Computed effective hole mass and band gap across crystals that contain nitrogen

Here we look at 10 crystals that contain nitrogen. Their effective hole mass and band gap were calculated in VASP with r2SCAN, and the table below shows the results. The crystal structures used here had been relaxed beforehand with PBE. The mean atomic mass is included for comparison. It follows from the formula rather than from any calculation.

| crystal | mean atomic mass (u) | hole mass (mₑ) | band gap (eV) |
|---|---|---|---|
| ScGaN2 (Cm) | 36 | 1.711 | 2.9 |
| Si3N4 (P31c) | 20 | 1.404 | 5.3 |
| Tl3Se2SN (Cm) | 117 | 1.256 | 0.5 |
| Tl3S3N (R3m) | 103 | 0.734 | 0.4 |
| AlB5N6 (P31m) | 14 | 0.721 | 5.7 |
| Al3GaInN5 (R3m) | 34 | 0.719 | 1.6 |
| Al3In2BN6 (P3m1) | 34 | 0.651 | 0.5 |
| Al3InN4 (P-6m2) | 31 | 0.578 | 2.6 |
| ScAl3In2N6 (P3m1) | 37 | 0.556 | 1.1 |
| YSc2AlN4 (Cccm) | 33 | 0.368 | 0.9 |

Knowing the effective hole mass of a crystal here tells you little about its band gap, since the two show no clear connection. Although the effective hole mass of AlB5N6 (0.721 mₑ) is close to that of Al3GaInN5 (0.719 mₑ), the band gap is 5.7 eV for AlB5N6 and 1.6 eV for Al3GaInN5.